Computed formation energy and lattice parameter a across crystals with the rock-salt structure

For 7 crystals with the rock-salt structure, the formation energy and lattice parameter a were calculated with PBE+D3 using GPAW, and the table gives the results.

| crystal | formation energy (eV/atom) | a (Å) |
|---|---|---|
| BiSb | 0.040 | 6.34 |
| InSe | -0.467 | 5.86 |
| InS | -0.504 | 5.63 |
| CdSe | -0.534 | 5.67 |
| ZnS | -0.616 | 5.05 |
| CdS | -0.641 | 5.44 |
| MgO | -2.786 | 4.21 |

Where the formation energy is higher, the lattice parameter a is usually larger too. The tendency fails for InS and CdSe. Although InS has the higher formation energy, -0.504 eV/atom against -0.534 eV/atom, its lattice parameter a of 5.63 Å is smaller than the 5.67 Å of CdSe.